### Change in volume per atom, density of states near the Fermi level and distance to the site's neighbours of point defects in crystals that contain cobalt

Here we look at 8 point defects in crystals that contain cobalt. For each one, the table gives the change in volume per atom, density of states near the Fermi level and distance to the site's neighbours, calculated with PBEsol using VASP.

| crystal | crystal structure | defect | change in volume (%) | DOS within 0.4 eV of the Fermi level (states/eV per atom) | mean distance to neighbours (Å) |
|---|---|---|---|---|---|
| Co3Sn2S2 | R-3m | Ge-doped, cell of 28 atoms | -1.3 | 0.5 | 2.53 |
| Al3CoPtRu | P4mm | Ni-doped, cell of 24 atoms | -0.8 | 0.4 | 2.71 |
| Fe2CoGe | F-43m | Si-doped, cell of 32 atoms | -0.7 | 0.6 | 2.40 |
| CoNi2Si6 | P-3m1 | 12.5% Fe | -0.2 | 0.2 | 2.29 |
| FeCoB2 | P2_1/m | 12.5% Mn | 0.3 | 0.7 | 2.13 |
| CoNiPt2Si2 | R3m | 25% Zn | 0.8 | 0.7 | 2.39 |
| Co2Pd | P-6m2 | 25% Au | 2.0 | 1.1 | 2.67 |
| Co3RuSi4 | R3 | 25% Al | 2.2 | 0.6 | 2.60 |

The distance to the site's neighbours spans a range from 2.13 Å for FeCoB2 with 12.5% Mn up to 2.71 Å for Ni-doped Al3CoPtRu. These are the smallest and largest values in the table. In this table, the distance to the site's neighbours and the density of states near the Fermi level do not seem to be related in any clear way.